**Calculated maximum zone-centre phonon frequency without LO shift and minimum direct gap of crystals that contain nitrogen**

Each of the 9 crystals that contain nitrogen in this table comes with its maximum zone-centre phonon frequency without LO shift and minimum direct gap, as calculated with PBEsol in the unnamed code.

```
crystal           max. phonon at Γ, no LO shift (cm⁻¹)  minimum direct gap (eV)
InBN2 (R-3m)                                    636.91                    0.699
Al2GaInBN5 (R3m)                               1111.17                    1.086
GaInN2 (R-3m)                                   563.22                    0.625
TaInN2 (P3m1)                                   741.93                    0.381
Al2GaN3 (P6_3mc)                                837.19                    3.142
HfGe5N8 (R-3m)                                  833.46                    0.905
WN2 (P-6m2)                                    1092.27                    1.412
Mg2PN3 (Cmc2_1)                                 984.76                    4.333
Sc6InN7 (C2/m)                                  622.64                    0.907
```

Mg2PN3 has the largest minimum direct gap in the table, at 4.333 eV, and TaInN2 the smallest, at 0.381 eV. There is a clear tendency here for a larger minimum direct gap to come with a higher maximum zone-centre phonon frequency without LO shift. Compare Al2GaN3 with Al2GaInBN5. Al2GaN3 has a larger minimum direct gap, 3.142 eV against 1.086 eV, and still its maximum zone-centre phonon frequency without LO shift, at 837.19 cm⁻¹, is lower than that of Al2GaInBN5, at 1111.17 cm⁻¹. On average, the minimum direct gap is 0.740 eV for the 5 crystals that contain indium and 2.448 eV for the others.